Calculated quantities: minimum optical phonon frequency and volume per atom. Set: 12 crystals of space group P3m1. Method: PBEsol. Program: VASP.

| crystal | min. optical phonon at Γ (cm⁻¹) | volume per atom (Å³) |
|---|---|---|
| AlNiCu | 111.2 | 12.06 |
| Si4PbC5 | 78.6 | 11.71 |
| ScBiO3 | 98.7 | 13.13 |
| Al2BiAs | 41.3 | 27.13 |
| LiInS2 | 54.6 | 22.39 |
| TiSiGeC | 152.5 | 15.74 |
| Cd5HgTe4Se2 | 18.0 | 32.37 |
| AlGeP | 68.3 | 21.30 |
| Zn2BeTeSe2 | 50.6 | 22.28 |
| Zn2TeS | 47.9 | 23.46 |
| ZrNb3C2N2 | 111.0 | 11.03 |
| HgPtS2 | 18.7 | 22.58 |

Of all entries, Cd5HgTe4Se2 has the largest volume per atom, 32.37 Å³, and ZrNb3C2N2 the smallest, 11.03 Å³. In general, where the minimum optical phonon frequency is higher, the volume per atom is smaller.

TiSiGeC and Si4PbC5 deviate from this tendency. TiSiGeC has the higher minimum optical phonon frequency of the two (152.5 cm⁻¹ against 78.6 cm⁻¹), yet its volume per atom is larger than that of Si4PbC5 (15.74 Å³ against 11.71 Å³). The 3 crystals that contain carbon have a mean volume per atom of 12.83 Å³. The others have a mean of 21.86 Å³. Whether each of these crystals can actually be made is not determined by such calculations. Some are known only on paper.